Table of estimated Vickers hardness, Poisson's ratio and band gap: crystals of space group Pmm2

The following table holds 9 crystals of space group Pmm2 together with their estimated Vickers hardness, Poisson's ratio and band gap, all calculated by me with PBE in VASP 6.6.1.

| crystal | estimated Vickers hardness (GPa) | Poisson's ratio | band gap (eV) |
|---|---|---|---|
| AlGaInAsP2 | 5.9 | 0.257 | 1.05 |
| Al4SbAs2P | 5.8 | 0.255 | 0.75 |
| Al3InSbAs2P | 5.2 | 0.261 | 0.81 |
| Al2SbAs | 5.1 | 0.254 | 0.64 |
| Al3InSb2P2 | 4.9 | 0.264 | 0.42 |
| Al3InSb2As2 | 4.6 | 0.260 | 0.40 |
| GaInSbAs | 3.9 | 0.261 | 0.00 |
| GaIn3Sb3P | 3.3 | 0.277 | 0.00 |
| In4Sb3P | 3.2 | 0.279 | 0.00 |

The Poisson's ratio is highest for In4Sb3P, with 0.279, and lowest for Al2SbAs, with 0.254. The Poisson's ratio and the estimated Vickers hardness tend to move in opposite directions: where the Poisson's ratio is higher, the estimated Vickers hardness is mostly lower. Not every pair follows this. For AlGaInAsP2 the Poisson's ratio is 0.257 and for Al2SbAs it is 0.254, so AlGaInAsP2 has the higher Poisson's ratio, yet the estimated Vickers hardness of AlGaInAsP2, 5.9 GPa, is higher than that of Al2SbAs, 5.1 GPa. The 6 crystals that contain arsenic have a mean Poisson's ratio of 0.258. For the others the mean is 0.273.